### Mean nearest-neighbour distance and density of crystals that contain tellurium

For 8 crystals that contain tellurium I have computed the mean nearest-neighbour distance and density with rVV10, using the unnamed plane-wave code. The results are collected in the table below.

| crystal | mean nearest-neighbour distance (Å) | density (g/cm³) |
|---|---|---|
| GeSb2Te4 (R3m) | 3.0286 | 6.0 |
| Ge2BiSbTe5 (R3m) | 2.9999 | 6.2 |
| Sn2TeSe2S (P3m1) | 2.8154 | 5.5 |
| Ge2Te3 (P-31m) | 2.6819 | 5.7 |
| NbW3Te4Se4 (P3m1) | 2.6604 | 8.4 |
| TaW3Te4Se4 (P3m1) | 2.6595 | 8.9 |
| WTeS (P-6m2) | 2.6114 | 8.5 |
| AlSiTe (R-3m) | 2.5256 | 3.6 |

Of the crystals in the table, TaW3Te4Se4 has the highest density, 8.9 g/cm³, and AlSiTe the lowest, 3.6 g/cm³. I have looked for a pattern linking mean nearest-neighbour distance and density in these data and found none that is clear.